### Computed elastic constant C33 and volume per atom of crystals that contain gallium

All values in the table come from PET-MAD-S 1.6 calculations in UPET 0.3.1, and they cover the elastic constant C33 and volume per atom of 17 crystals that contain gallium.

| crystal | C33 (GPa) | volume per atom (Å³) |
|---|---|---|
| GaIn2BiO6 (R3) | 194 | 12.5 |
| GaIn2As3 (P3m1) | 115 | 26.6 |
| Al3Ga4InAs8 (P3m1) | 142 | 23.5 |
| YGaIn2N4 (P3m1) | 229 | 15.2 |
| GaAgSn (R3m) | 86 | 21.0 |
| GaIr2Sb (P-6m2) | 383 | 17.9 |
| GaInBiAs (P-4m2) | 68 | 30.1 |
| Al2GaBi3 (P3m1) | 87 | 32.3 |
| AlGaAg2O4 (P-3m1) | 438 | 11.5 |
| Al3Ga4As4P3 (R3m) | 146 | 21.8 |
| GaPb2SbO6 (P4/mmm) | 253 | 12.6 |
| GaSbAsP (R3m) | 31 | 28.2 |
| Zn4GaAgOs2 (R-3m) | 273 | 14.1 |
| AlGaBi2Sb4 (I-42m) | 71 | 35.7 |
| Al2GaH9 (P-3m1) | 105 | 10.0 |
| La2Ga4Pd3Ir (P4mm) | 145 | 19.4 |
| Ga2CS (R3m) | 154 | 16.0 |

Broadly speaking, a crystal with a higher elastic constant C33 has a smaller volume per atom, but the pattern is not strict. Against this, GaIr2Sb has a higher elastic constant C33 than Al2GaH9 (383 GPa against 105 GPa), while its volume per atom is larger: 17.9 Å³ against 10.0 Å³. For GaAgSn and Al2GaBi3, a similar elastic constant C33 (86 GPa, 87 GPa) goes with a clearly different volume per atom (21.0 Å³, 32.3 Å³). Of all the crystals here, AlGaAg2O4 has the highest elastic constant C33 (438 GPa) and GaSbAsP the lowest (31 GPa). On average, the elastic constant C33 is 295 GPa for the 3 crystals that contain oxygen and 145 GPa for the others.